## Calculated refractive index at 589 nm with excitons and exciton binding energy for crystals of three elements

I ran HSE06+BSE calculations in VASP 6.6.1 for 7 crystals of three elements, and the table gives their refractive index at 589 nm with excitons and exciton binding energy. I took the structures from an earlier relaxation with r2SCAN. The mean atomic mass is fixed by the formula of each crystal, so it is not an output of the calculations.

```
crystal  structure  refractive index at 589 nm, with excitons  binding energy of the lowest direct exciton (eV)  mean atomic mass (u)
Ca3CdF8      Pm-3m                                      1.567                                             1.316                    32
K3SbO4       P-43n                                      1.753                                             1.860                    38
VGa3O7         R3m                                      2.051                                             1.633                    34
Hf3SiO8       Immm                                      2.083                                             0.557                    58
ScVO4         Cmcm                                      2.193                                             0.983                    27
TeSeO4        Ima2                                      2.318                                             0.588                    45
BaTiO3        Amm2                                      2.417                                             0.427                    47
```

Of the crystals in the table, BaTiO3 has the highest refractive index at 589 nm with excitons, at 2.417, and Ca3CdF8 has the lowest refractive index at 589 nm with excitons, at 1.567. Where the refractive index at 589 nm with excitons is higher, the exciton binding energy is mostly smaller. K3SbO4 does not follow this: its refractive index at 589 nm with excitons is higher than that of Ca3CdF8 (1.753 against 1.567), yet its exciton binding energy is larger (1.860 eV against 1.316 eV). A pair with almost equal refractive index at 589 nm with excitons is VGa3O7 and Hf3SiO8, at 2.051 and 2.083. Their exciton binding energy differs clearly, at 1.633 eV and 0.557 eV.